This entry collects effective electron mass, shear modulus, effective hole mass and elastic constant C44 of 8 crystals that contain lutetium, each obtained with PBE in VASP 6.6.1.

| crystal | structure | electron mass (mₑ) | shear modulus (GPa) | hole mass (mₑ) | C44 (GPa) |
|---|---|---|---|---|---|
| Lu2HgS4 | spinel | 0.09 | 23.5 | 0.25 | 30.7 |
| Lu2CdS4 | spinel | 0.22 | 24.7 | 0.46 | 31.9 |
| KLuS2 | R-3m | 0.54 | 30.1 | 0.51 | 26.9 |
| Lu2ZnS4 | spinel | 0.22 | 32.1 | 0.45 | 37.4 |
| Li2LuInO4 | I-4m2 | 0.37 | 42.5 | 0.89 | 69.1 |
| Lu2O3 | P-3m1 | 0.39 | 43.6 | 0.76 | 85.7 |
| LuYV2O8 | I-4m2 | 1.19 | 51.4 | 4.24 | 45.2 |
| LuHS | P4/nmm | 0.35 | 60.3 | 0.72 | 56.3 |

The shear modulus tends to follow the elastic constant C44: a higher elastic constant C44 usually comes with a higher shear modulus. The tendency does not hold for Li2LuInO4 and LuYV2O8. With a higher elastic constant C44 (69.1 GPa against 45.2 GPa), Li2LuInO4 still has a lower shear modulus (42.5 GPa against 51.4 GPa). The series Lu2ZnS4 37.4 GPa, Lu2CdS4 31.9 GPa, Lu2HgS4 30.7 GPa replaces one element by the next in its group, and the elastic constant C44 decreases each time. The mean elastic constant C44 is 36.6 GPa for the 5 crystals that contain sulfur and 66.7 GPa for all others. The elastic constants C44 span 26.9 GPa (KLuS2) to 85.7 GPa (Lu2O3).